Minimum direct gap and volume per atom of crystals of space group P4/mmm that contain oxygen

The following table contains calculated values of the minimum direct gap and volume per atom for 11 crystals of space group P4/mmm that contain oxygen. The calculations were carried out in VASP 6.6.1 with r2SCAN.

\begin{tabular}{lrr}
\hline
crystal & minimum direct gap (eV) & volume per atom (Å³) \\
\hline
BaHfAl2O6 & 2.984 & 10.4 \\
Lu2MgTiO6 & 2.991 & 11.1 \\
KYTi2O6 & 2.525 & 11.6 \\
ScTaCd2O6 & 0.626 & 12.9 \\
Ba2HfGeO6 & 2.431 & 13.3 \\
SrHf2PbO6 & 3.773 & 13.9 \\
NaLaZr2O6 & 3.895 & 13.9 \\
LaLu2YO6 & 1.482 & 14.9 \\
NbO2F & 2.426 & 15.2 \\
SrCaO2 & 3.830 & 15.7 \\
TaBrO2 & 2.507 & 19.7 \\
\hline
\end{tabular}

Within this table, the minimum direct gap gives no clear indication of the volume per atom.